Crystals of space group Imm2: volume per atom, Debye temperature and Poisson's ratio

The table below lists 12 crystals of space group Imm2 with their volume per atom, Debye temperature and Poisson's ratio, all calculated with MACE-MPA-0 in MACE.

```
crystal         volume per atom (Å³)  elastic Debye temperature (K)  Poisson's ratio
B3PN2                          8.078                            971            0.271
ScTa2VO8                      11.894                            529            0.305
CoNiMoSi6                     13.707                            515            0.314
Ti3Al3Co2IrRu3                13.670                            509            0.285
Co2NiCu                       11.176                            440            0.311
HfTa2NbO8                     12.283                            427            0.357
Al3Co                         13.774                            392            0.366
BaTiSnPbO6                    15.185                            304            0.264
Ge9Sn                         24.416                            298            0.276
CsRbAl2As2O7                  19.002                            291            0.305
MgZn2TeS2                     24.303                            253            0.333
In5As4P                       29.015                            225            0.325
```

For the Debye temperature, the two extremes are B3PN2, at 971 K, and In5As4P, at 225 K. Crystals with a larger volume per atom mostly have a lower Debye temperature, although this is a tendency rather than a strict rule. An exception appears with CoNiMoSi6 and Co2NiCu. The Debye temperature of CoNiMoSi6 is higher (515 K, against 440 K for Co2NiCu), even though CoNiMoSi6 has the larger volume per atom (13.707 Å³, against 11.176 Å³).